The following table gives calculated values for 12 films with (001) faces: the work function and density of states near the Fermi level, obtained with rSCAN in GPAW. The crystal structures were relaxed beforehand with PBEsol.

| crystal | crystal structure | film | work function (eV) | DOS within 0.2 eV of the Fermi level (states/eV per atom) |
|---|---|---|---|---|
| CaBi2(001) | Cmcm | 4.5 Å | 3.8 | 0.79 |
| In4Sn(001) | – | 13 Å, Sn at the surface | 4.1 | 0.34 |
| W3Si4Ge2(001) | C2/m | 18.0 Å | 4.1 | 0.35 |
| HfTa2Ga2Si2Ge2(001) | – | 13 Å, Ga at the surface | 4.2 | 0.40 |
| Ga(001) | Cmce | 9.0 Å | 4.3 | 0.24 |
| HfTa2Si4Ge2(001) | – | 13 Å, Si at the surface | 4.3 | 0.43 |
| MnGe(001) | P2_13 | 4.7 Å | 4.5 | 0.49 |
| ScP(001) | rock salt | 10.5 Å | 4.5 | 0.08 |
| Ga2Cu(001) | P4/mmm | 5.8 Å | 4.6 | 0.47 |
| InAs(001) | rock salt | 11.3 Å | 4.7 | 0.47 |
| Ni(001) | fcc | 10.4 Å | 5.1 | 1.23 |
| Cu2Au(001) | – | 11 Å, Au at the surface | 5.1 | 0.28 |

The work function does not rise or fall with the density of states near the Fermi level in any consistent manner here.